We calculated electron affinity, ionisation energy and band gap for 6 films that contain zinc. The method was HSEsol and the program was the unnamed code. The results are collected in the table below. A different method, HSE06, was used to relax the structures first.

```json
[
  {"crystal": "ZnGeO3(10-11)", "crystal structure": "R-3", "film": "8.2 Å", "electron affinity (eV)": 4.79, "ionisation energy (eV)": 8.31, "band gap (eV)": 3.523},
  {"crystal": "MgZn2N2(10-11)", "crystal structure": "P-3m1", "film": "12.8 Å", "electron affinity (eV)": 3.04, "ionisation energy (eV)": 4.33, "band gap (eV)": 1.285},
  {"crystal": "Zn2GeSnAs4(100)", "crystal structure": "I-4", "film": "8.6 Å", "electron affinity (eV)": 4.71, "ionisation energy (eV)": 5.31, "band gap (eV)": 0.603},
  {"crystal": "Zn4CdTeSe4(100)", "crystal structure": "Imm2", "film": "8.2 Å", "electron affinity (eV)": 3.65, "ionisation energy (eV)": 6.02, "band gap (eV)": 2.365},
  {"crystal": "MgZn2Hg2Te5(100)", "crystal structure": "I-4m2", "film": "6.7 Å", "electron affinity (eV)": 3.81, "ionisation energy (eV)": 5.46, "band gap (eV)": 1.651},
  {"crystal": "Zn4CdTe4Se(100)", "crystal structure": "Imm2", "film": "4.3 Å", "electron affinity (eV)": 2.97, "ionisation energy (eV)": 6.06, "band gap (eV)": 3.088}
]
```

For most crystals here, the ionisation energy and the band gap change in the same direction. A higher ionisation energy usually comes with a larger band gap. Not every pair fits. Compare Zn2GeSnAs4(100) (ionisation energy 5.31 eV, band gap 0.603 eV) with MgZn2N2(10-11) (ionisation energy 4.33 eV, band gap 1.285 eV). The ionisation energy is higher for Zn2GeSnAs4(100), and yet the band gap is smaller. ZnGeO3(10-11) has the largest band gap in the table, 3.523 eV. At the other end, Zn2GeSnAs4(100) has the smallest band gap, 0.603 eV.